### Density of states near the Fermi level and surface energy of films that contain cobalt

The table lists the density of states near the Fermi level and surface energy of 14 films that contain cobalt, calculated with r2SCAN in VASP.

\begin{tabular}{lrrrr}
\hline
crystal & crystal structure & film & DOS within 0.2 eV of the Fermi level (states/eV per atom) & surface energy (J/m²) \\
\hline
CoPtO2(11-20) & R-3m & 7.0 Å & 0.3 & 1.68 \\
CoNi2Si6(100) & I4/mmm & 3.8 Å & 0.4 & 1.59 \\
CoP(100) & Pnma & 10.0 Å & 0.5 & 2.14 \\
CoIrSiGe(100) & P2\_1 & 4.6 Å & 0.5 & 1.31 \\
TiAlCoRu(110) & F-43m & 8.3 Å & 0.5 & 2.74 \\
CoPtSiGe(100) & Pmn2\_1 & 8.7 Å & 0.5 & 1.90 \\
ThCoSi3(100) & I4mm & 6.2 Å & 0.5 & 1.42 \\
HfCo4Ge6(001) & I-42m & 4.3 Å & 0.6 & 1.59 \\
HfCoNiSi2(010) & C2/m & 3.7 Å & 0.6 & 2.32 \\
CoCuSn2(10-10) & P-3m1 & 13.8 Å & 0.6 & 1.16 \\
CoS(10-10) & NiAs type & 14.3 Å & 0.7 & 0.70 \\
Ta8Co(110) & I4/mmm & 13.5 Å & 0.9 & 2.65 \\
TiAlCoCu(110) & Pmm2 & 8.7 Å & 0.9 & 1.63 \\
NbAlCo2(110) & P4/mmm & 3.9 Å & 1.0 & 2.32 \\
\hline
\end{tabular}

With 2.74 J/m², the surface energy of TiAlCoRu(110) is the highest in the set. With 0.70 J/m², that of CoS(10-10) is the lowest. The data give no indication of a systematic dependence of the surface energy on the density of states near the Fermi level. A mean surface energy of 2.23 J/m² is found for the 3 crystals that contain aluminium, and one of 1.68 J/m² for the rest.